Below are calculated mean nearest-neighbour distance, effective electron mass and minimum direct gap for 10 crystals of space group C2/m. The calculations used PBEsol and ran in VASP 6.6.1.

| crystal | mean nearest-neighbour distance (Å) | electron mass (mₑ) | minimum direct gap (eV) |
|---|---|---|---|
| NaSc2AgO4 | 2.1621 | 0.48 | 2.83 |
| Pb7Bi4Se13 | 2.8898 | 0.14 | 0.40 |
| GaInCu2O4 | 1.8944 | 0.46 | 0.69 |
| Bi4INO4 | 2.3313 | 0.22 | 0.32 |
| Sr2TaAlO6 | 2.0810 | 0.77 | 3.59 |
| Sr3CdF8 | 2.4125 | 0.64 | 4.98 |
| Sc4GeO8 | 1.9690 | 0.82 | 3.56 |
| Li5SbO5 | 1.9686 | 0.54 | 3.36 |
| SiGeSn2O8 | 1.8621 | 0.23 | 1.41 |
| Ba2TaBiO6 | 2.1690 | 0.47 | 2.44 |

At the top for mean nearest-neighbour distance stands Pb7Bi4Se13, with 2.8898 Å. At the bottom stands SiGeSn2O8, with 1.8621 Å. The effective electron mass and the mean nearest-neighbour distance show no clear link in this table.